**Crystals of space group P4/mmm: calculated density of states near the Fermi level and Fermi velocity**

This table collects calculated density of states near the Fermi level and Fermi velocity for 8 crystals of space group P4/mmm, obtained with rVV10 in VASP 6.6.1. All crystal structures had previously been relaxed using PBE. The mean atomic mass is given by the composition and needs no calculation.

```
crystal,DOS within 0.2 eV of the Fermi level (states/eV per atom),mean Fermi velocity (×10⁵ m/s),mean atomic mass (u)
Zn2PdPt,0.32,7.8,108
FeNi,0.65,4.5,57
TaVC2,0.52,5.1,64
ZrTiN2,0.44,6.9,42
Ti2AlGa,0.82,3.5,48
YHfRu2,0.41,6.9,117
Zn2FePd,0.50,4.6,73
CoPt,1.11,3.9,127
```

The density of states near the Fermi level tends to fall as the Fermi velocity rises across the table. An exception appears when TaVC2 is compared with Zn2FePd. With a Fermi velocity of 5.1 ×10⁵ m/s against 4.6 ×10⁵ m/s, TaVC2 has the higher Fermi velocity, while its density of states near the Fermi level (0.52 states/eV per atom) is higher than that of Zn2FePd (0.50 states/eV per atom). The highest Fermi velocity in the table belongs to Zn2PdPt, at 7.8 ×10⁵ m/s, and the lowest to Ti2AlGa, at 3.5 ×10⁵ m/s.